**Point defects in crystals that contain strontium: maximum atomic spin moment and maximum gap near the Fermi level**

This screening covers 10 point defects in crystals that contain strontium. For each crystal, the maximum atomic spin moment and maximum gap near the Fermi level were computed at the HSE06 level using VASP 6.6.1. Structural relaxation was done separately, using r2SCAN.

| crystal | crystal structure | defect | max. spin moment of an atom (μB) | max. gap near the Fermi level (eV) |
|---|---|---|---|---|
| Sr2As | I4/mmm | Ge-doped, cell of 30 atoms | 0.03 | 0.28 |
| SrWO4 | I4_1/a | K-doped, cell of 24 atoms | 0.10 | 5.70 |
| SrTiO3 | cubic perovskite | Sr vacancy, cell of 34 atoms | 0.12 | 2.84 |
| SrBi2O6 | P-31m | Ti-doped, cell of 27 atoms | 0.16 | 2.09 |
| Sr3AlO4F | I4/mcm | Ge-doped, cell of 36 atoms | 0.19 | 3.96 |
| SrAu2O4 | I4_1/a | Au interstitial, cell of 29 atoms | 0.22 | 1.92 |
| SrO | rock salt | Si-doped, cell of 32 atoms | 0.51 | 1.24 |
| SrNi4O8 | R-3m | Pd-doped, cell of 26 atoms | 0.88 | 1.62 |
| Sr3V2O8 | R-3m | Lu-doped, cell of 26 atoms | 0.96 | 3.70 |
| SrRu2O6 | P-31m | Cl-doped, cell of 27 atoms | 2.05 | 0.83 |

Of all crystals listed, K-doped SrWO4 has the largest maximum gap near the Fermi level (5.70 eV). Ge-doped Sr2As has the smallest maximum gap near the Fermi level (0.28 eV). Maximum gap near the Fermi level and maximum atomic spin moment show no clear relation in this table.